# Screening of films with (0001) faces: surface energy and mean nearest-neighbour distance

The table below lists the surface energy and mean nearest-neighbour distance of 13 films with (0001) faces, calculated with LDA in VASP 6.6.1.

| crystal | crystal structure | film | surface energy (J/m²) | mean nearest-neighbour distance (Å) |
|---|---|---|---|---|
| Ni(0001) | hcp | 11.9 Å | 2.410 | 2.411 |
| MoSi2(0001) | P6_222 | 8.8 Å | 2.369 | 2.475 |
| Ti(0001) | hcp | 9.2 Å | 2.237 | 2.677 |
| Al2O3(0001) | R-3c | 8.6 Å | 2.081 | 1.785 |
| Hf(0001) | P6/mmm | 10.1 Å | 1.956 | 2.818 |
| Ni3Sn(0001) | P6_3/mmc | 6.3 Å | 1.810 | 2.500 |
| Ti3Pb(0001) | P6_3/mmc | 7.0 Å | 1.752 | 2.816 |
| Ag(0001) | P6_3/mmc | 11.7 Å | 1.163 | 2.818 |
| Te(0001) | P3_121 | 8.0 Å | 0.802 | 2.964 |
| Mg3Sn(0001) | P6_3/mmc | 7.7 Å | 0.590 | 3.093 |
| Pb(0001) | hcp | 8.8 Å | 0.536 | 3.410 |
| Sb(0001) | R-3m | 11.0 Å | 0.356 | 2.909 |
| Bi(0001) | R-3m | 11.5 Å | 0.355 | 3.049 |

An inverse relation between mean nearest-neighbour distance and surface energy is apparent. Crystals whose mean nearest-neighbour distance is larger generally have a lower surface energy, though not in every case. An exception is MoSi2(0001). Its mean nearest-neighbour distance (2.475 Å) is larger than that of Al2O3(0001) (1.785 Å), yet its surface energy, 2.369 J/m², is higher than the 2.081 J/m² of Al2O3(0001). With a mean nearest-neighbour distance of 3.410 Å, Pb(0001) stands at the top of the set. Al2O3(0001) stands at the bottom, with 1.785 Å.